The values in this table are maximum shift of a host atom and outward shift of the neighbours for 18 nickel vacancies, calculated in the unnamed code at the PBEsol level.

```
crystal    crystal structure                                                      defect  max. shift of a host atom (Å)  mean outward shift of neighbours (Å)
NiSi                   P2_13                                Ni vacancy, cell of 31 atoms                           0.14                                -0.077
TiAlNi2              Heusler                                Ni vacancy, cell of 31 atoms                           0.08                                -0.047
NiPt3             Cu3Au type                                Ni vacancy, cell of 31 atoms                           0.02                                -0.024
Ni3S4                  Fd-3m                  Ni vacancy (4-fold site), cell of 27 atoms                           0.05                                 0.044
TiCdNi                 P-62m  Ni vacancy (next to 3 Cd, 2 Ni and 6 Ti), cell of 26 atoms                           0.18                                 0.045
HfNiGe          half-Heusler                                Ni vacancy, cell of 23 atoms                           0.18                                -0.067
NiCu2                   Immm                                Ni vacancy, cell of 26 atoms                           0.02                                -0.015
Co2NiSi6              I4/mmm                                Ni vacancy, cell of 35 atoms                           0.08                                -0.075
NiRuSi                    Pm                  Ni vacancy (site 3 of 4), cell of 23 atoms                           0.21                                 0.001
NiPdGe2               Pmn2_1                                Ni vacancy, cell of 31 atoms                           0.09                                -0.018
NiPdSi2               Pmn2_1                                Ni vacancy, cell of 31 atoms                           0.13                                -0.029
FeNi                  P4/mmm                                Ni vacancy, cell of 31 atoms                           0.03                                -0.022
AlNiCu2                F-43m                                Ni vacancy, cell of 31 atoms                           0.09                                -0.082
SrNi2Ge             P6_3/mmc                                Ni vacancy, cell of 31 atoms                           0.14                                -0.003
Ni8Ge                 I4/mmm       Ni vacancy (next to 1 Ge and 11 Ni), cell of 26 atoms                           0.06                                -0.027
CoNiSi4               P4/mmm                                Ni vacancy, cell of 23 atoms                           0.06                                -0.059
NiBi               NiAs type                                Ni vacancy, cell of 31 atoms                           0.04                                -0.019
HfCoNiSi2               C2/m                                Ni vacancy, cell of 29 atoms                           0.26                                -0.231
```

I could not see any consistent connection between the maximum shifts of a host atom and the outward shifts of the neighbours in this set. Among the crystals, 6 contain silicon. Their average maximum shift of a host atom is 0.15 Å, against 0.08 Å for the rest of the table.